**Densities of states near the Fermi level of crystals of four elements**

For 16 crystals of four elements I computed the densities of states near the Fermi level with PBEsol in VASP 6.6.1, and the results are collected in the table below. The crystal structures were relaxed beforehand with PBE. Unlike the other columns, the mean atomic mass is simply worked out from the formula.

```
crystal             mean atomic mass (u)  DOS within 0.2 eV of the Fermi level (states/eV per atom)
Ti4MoCN4 (Imm2)                       36                                                      0.457
Sr2TiNbO6 (P4/mmm)                    41                                                      0.198
Co2Ni2Si3Ge (Pm)                      49                                                      0.376
Co3RuSi3Ge (R3)                       54                                                      0.598
NaCrWS4 (P2/m)                        55                                                      0.290
TiRu2BiO6 (R3)                        55                                                      0.520
BaZrAl4Ge4 (P2/m)                     63                                                      0.437
TiTa2Nb2N5 (R3m)                      67                                                      0.460
Zr2HfCN2 (I4mm)                       67                                                      0.264
Nb2Ag2Se3O3 (R3)                      69                                                      0.531
TiTaPd2Si4 (Pm)                       69                                                      0.353
Hf2Ti2WN5 (Imm2)                      71                                                      0.474
TiNbAl2Ru4 (R-3m)                     75                                                      0.568
PtRu3SiGe3 (Pm)                       93                                                      0.491
NiPtIr2Si4 (Pm)                       94                                                      0.198
Rb4CuBiBr3 (P-6m2)                    95                                                      0.312
```

The density of states near the Fermi level does not follow the mean atomic mass in any clear way in this set. Taking only the 4 crystals that contain ruthenium, the average density of states near the Fermi level is 0.544 states/eV per atom, compared with 0.362 states/eV per atom for those that do not. For PtRu3SiGe3 and NiPtIr2Si4 the mean atomic mass is practically the same (93 u and 94 u), whereas the density of states near the Fermi level comes out at 0.491 states/eV per atom and 0.198 states/eV per atom respectively.